**Calculated densities of states near the Fermi level of crystals that contain silver**

For 14 crystals that contain silver, we calculated the densities of states near the Fermi level with PBE, using GPAW, and the results are collected in the table below. Unlike the other columns, the mean atomic mass comes from the formula rather than from the calculations.

```
crystal,structure,DOS within 0.2 eV of the Fermi level (states/eV per atom),mean atomic mass (u)
Cu3Ag3Sn2,R3m,0.232,93.96
ZnAg,CsCl type,0.249,86.62
Ag4Pd,Ccce,0.288,107.58
Mg2In3Ag3,P-6m2,0.297,89.58
Sr2AgCBr,P4/mmm,0.300,75.01
MgAg2,Cmcm,0.334,80.02
Al3Ag,C2/m,0.350,47.20
In2Ag2Au3Sn2,Imm2,0.354,141.52
AgSn2,P6/mmm,0.448,115.10
Ni4AgAuSn2,P4/mmm,0.556,97.13
NbAg,Pmma,0.649,100.39
CoAgAs2,P-3m1,0.691,79.16
AgW,Cmmm,0.694,145.86
V2GaAg4Si,R-3m,0.927,78.90
```

Among these crystals, V2GaAg4Si has the highest density of states near the Fermi level at 0.927 states/eV per atom, while Cu3Ag3Sn2 has the lowest at 0.232 states/eV per atom. No clear connection between the density of states near the Fermi level and the mean atomic mass emerges from these values.